**Crystals of three elements: minimum direct gap, mean nearest-neighbour distance and formation energy**

We compute the minimum direct gap, mean nearest-neighbour distance and formation energy of 9 crystals of three elements with PBE, using VASP, and collect the results in the table.

| crystal | structure | minimum direct gap (eV) | mean nearest-neighbour distance (Å) | formation energy (eV/atom) |
|---|---|---|---|---|
| BaCd2As2 | P-3m1 | 0.2 | 2.89 | -0.6517 |
| Cs2Ni3Se4 | Fmmm | 0.7 | 2.63 | -0.6637 |
| ZrHf3S8 | Immm | 0.4 | 2.51 | -1.4518 |
| Mn2PF | R-3m | 1.0 | 2.43 | -0.7418 |
| CdZnS2 | R3m | 1.3 | 2.41 | -0.6878 |
| YScO3 | cubic perovskite | 2.4 | 2.18 | -3.0713 |
| Hf3Ti3N8 | Imm2 | 0.9 | 2.00 | -1.4765 |
| YAlO3 | Cc | 3.8 | 1.84 | -3.2255 |
| Mg2FeH6 | Fm-3m | 1.9 | 1.72 | -0.2915 |

The minimum direct gap ranges from 0.2 eV for BaCd2As2 to 3.8 eV for YAlO3. Crystals with a larger mean nearest-neighbour distance mostly have a smaller minimum direct gap. CdZnS2 and Hf3Ti3N8 run against this tendency: CdZnS2 has the larger mean nearest-neighbour distance of the two (2.41 Å against 2.00 Å), yet its minimum direct gap, 1.3 eV, is larger than that of Hf3Ti3N8, 0.9 eV.